We consider 8 crystals that contain titanium. Their mean nearest-neighbour distance and density were calculated at the PBE level with CP2K and are listed in the table. Only the mean atomic mass is not a computed quantity here, as it is determined by the formula.

```
crystal     structure  mean atomic mass (u)  mean nearest-neighbour distance (Å)  density (g/cm³)
Zr2TiTaSi4       Pmm2                 65.45                                2.675              6.4
TiNbSiGe         Pmmm                 60.37                                2.608              6.2
ZrTi5N6          C2/m                 34.55                                2.113              5.7
ZrHfTi2O8       I-4m2                 41.12                                1.860              5.5
ZrTiSi3Ge          C2                 49.33                                2.637              5.1
ZrTi2PbS6      P4/mmm                 58.65                                2.543              4.8
CaTiO3         I4/mcm                 27.19                                2.060              3.9
ZrTiO4          F-43m                 33.85                                1.846              2.0
```

Of all entries, Zr2TiTaSi4 shows the highest density and ZrTiO4 the lowest, at 6.4 g/cm³ and 2.0 g/cm³ respectively. In general, the mean atomic mass is higher where the density is higher, with some exceptions. An example that departs from the trend is ZrTi5N6. Its density of 5.7 g/cm³ lies above the 4.8 g/cm³ of ZrTi2PbS6, yet its mean atomic mass is lower: 34.55 u against 58.65 u. Although the atoms of ZrTi2PbS6 are heavier, it is the less dense of the two because they take up more room, with a volume per atom of 20.504 Å³ against 10.097 Å³ for ZrTi5N6. Density is the mean atomic mass divided by the volume per atom, so the larger volume accounts for the result. Averaged over the 3 crystals that contain oxygen, the density is 3.8 g/cm³. For the remaining crystals, the average is 5.6 g/cm³.